### Crystals of two elements and their minimum direct gaps

Listed here are 10 crystals of two elements together with their minimum direct gaps. The calculations used TASK as implemented in VASP. The structures used here had earlier been relaxed with r2SCAN. Mean atomic masses come straight from the formulas, not from the calculations.

```
crystal             mean atomic mass (u)  minimum direct gap (eV)
CdTe (zinc blende)                 120.0                    1.912
PtO2 (Pnnm)                         75.7                    1.124
CdO (R3m)                           64.2                    0.927
Ta2O5 (Pmmn)                        63.1                    4.035
ZrS2 (Fd-3m)                        51.8                    1.268
Al2Ru (Fddd)                        51.7                    1.463
ZnO (R3m)                           40.7                    2.064
V2O5 (Pmmn)                         26.0                    2.785
MgO (zinc blende)                   20.2                    5.955
BeO (P4_2/mnm)                      12.5                    9.632
```

Crystals with a higher mean atomic mass mostly have a smaller minimum direct gap. Compare CdTe with CdO. CdTe has the higher mean atomic mass, 120.0 u against 64.2 u, and still its minimum direct gap of 1.912 eV is larger than the 0.927 eV of CdO.

Ta2O5 and Al2Ru are another exception. Ta2O5 has the higher mean atomic mass (63.1 u against 51.7 u), yet its minimum direct gap is larger, at 4.035 eV compared with 1.463 eV. Of all entries, BeO has the largest minimum direct gap (9.632 eV) and CdO the smallest (0.927 eV).